The table below covers 12 crystals that contain hafnium. Its columns give the maximum zone-centre phonon frequency without LO shift, phonon-limited resistivity at 300 K, elastic constant C11 and Drude plasma energy. None of these values was measured. They come from PBEsol calculations in the unnamed plane-wave code.

| crystal | max. phonon at Γ, no LO shift (cm⁻¹) | resistivity from phonons at 300 K (μΩ cm) | C11 (GPa) | Drude plasma energy (eV) |
|---|---|---|---|---|
| ZrHfSiGe (P4/mmm) | 349 | 35.48 | 188 | 2.587 |
| Hf4O (Pm-3m) | 467 | 19.46 | 239 | 4.813 |
| HfTi2N3 (P-3m1) | 579 | 18.26 | 516 | 6.795 |
| HfTiCO (P4/mmm) | 582 | 19.23 | 469 | 6.457 |
| Zr2HfCN2 (P-3m1) | 596 | 13.76 | 484 | 6.807 |
| ZrHf2C2N (P3m1) | 652 | 10.76 | 510 | 5.367 |
| HfTi2CN2 (I4/mmm) | 652 | 25.12 | 499 | 6.228 |
| HfNb2CN2 (P-3m1) | 656 | 42.05 | 517 | 7.204 |
| HfTi2CN2 (I4mm) | 664 | 18.29 | 547 | 5.782 |
| Hf2TiC2N (P3m1) | 668 | 14.54 | 516 | 5.016 |
| HfTi2C2N (P-3m1) | 672 | 14.80 | 529 | 5.109 |
| HfTi2C3 (I4/mmm) | 677 | 20.14 | 499 | 2.857 |

HfTi2CN2 (I4mm) has the highest elastic constant C11 in the table, at 547 GPa. ZrHfSiGe has the lowest elastic constant C11, at 188 GPa. Compare the maximum zone-centre phonon frequency without LO shift with the elastic constant C11. On the whole, a higher maximum zone-centre phonon frequency without LO shift comes with a higher elastic constant C11.

The tendency does not always hold. For HfTi2C3 the maximum zone-centre phonon frequency without LO shift is 677 cm⁻¹, for HfNb2CN2 it is 656 cm⁻¹. The elastic constant C11 of HfTi2C3 is 499 GPa, which is lower than the 517 GPa of HfNb2CN2. Among the crystals that contain carbon, 9 in all, the mean elastic constant C11 is 508 GPa. Among the others it is 314 GPa.